PBEsol calculations in the unnamed code give the work function and mean nearest-neighbour distance shown below for 16 films with (001) faces.

```
crystal        crystal structure                     film  work function (eV)  mean nearest-neighbour distance (Å)
CoRh2Ru(001)                   –   8 Å, Ru at the surface                 5.2                                 2.52
RuP3(001)                    P-1                   18.1 Å                 5.1                                 2.22
BeAu(001)                  P2_13                    7.0 Å                 4.9                                 2.36
FeCo4Ni4(001)             I4/mmm                    3.5 Å                 4.9                                 2.36
PtSi(001)                   Pnma                    8.9 Å                 4.8                                 2.40
MgCu4P2(001)            P4_2/mnm                    9.3 Å                 4.8                                 2.31
NbNi4P2(001)            P4_2/mnm                    3.5 Å                 4.8                                 2.29
CoNiSiGe(001)                  –   9 Å, Co at the surface                 4.5                                 2.31
Cu4Pt(001)                  Immm                   19.5 Å                 4.5                                 2.50
TiC(001)               rock salt                    8.6 Å                 4.5                                 2.10
Ga4Ru3(001)                 C2/m                    4.8 Å                 4.3                                 2.49
HfTi2C3(001)                   –  13 Å, Hf at the surface                 4.1                                 2.13
AlPd4Si3(001)                  –  12 Å, Al at the surface                 4.1                                 2.42
NbB(001)                    Cmcm                    4.7 Å                 3.7                                 2.06
Y4AlNi3(001)                   –  11 Å, Al at the surface                 3.5                                 2.62
YbTe(001)              rock salt                   15.6 Å                 3.2                                 3.04
```

The work function spans from 3.2 eV for YbTe(001) to 5.2 eV for CoRh2Ru(001). No clear link between the work function and the mean nearest-neighbour distance appears here. Averaged over the 3 crystals that contain phosphorus, the work function is 4.9 eV. For the rest it is 4.3 eV.